For 7 crystals that contain sodium we calculated the elastic constant C11 and density with LDA in Quantum ESPRESSO. The values are set out in the following table.

```
crystal	structure	C11 (GPa)	density (g/cm³)
NaTaO3	cubic perovskite	511.0	7.1
NaF	rock salt	135.1	3.0
Na2O	antifluorite	120.4	2.6
Na2Se	antifluorite	50.6	2.8
Na2Te	antifluorite	37.8	3.2
Na2O	Pn-3m	30.6	1.7
K3NaS2	Fd-3m	20.4	2.0
```

At the top of the range for elastic constant C11 is NaTaO3, with 511.0 GPa. At the bottom is K3NaS2, with 20.4 GPa. On the whole, crystals with a higher density also have a higher elastic constant C11. Na2Te and Na2O (antifluorite) are an exception: the density of Na2Te is higher (3.2 g/cm³ against 2.6 g/cm³), but its elastic constant C11 of 37.8 GPa is lower than that of Na2O (antifluorite) (120.4 GPa). Splitting the table, the 3 crystals that contain oxygen give a mean elastic constant C11 of 220.7 GPa and the others 61.0 GPa.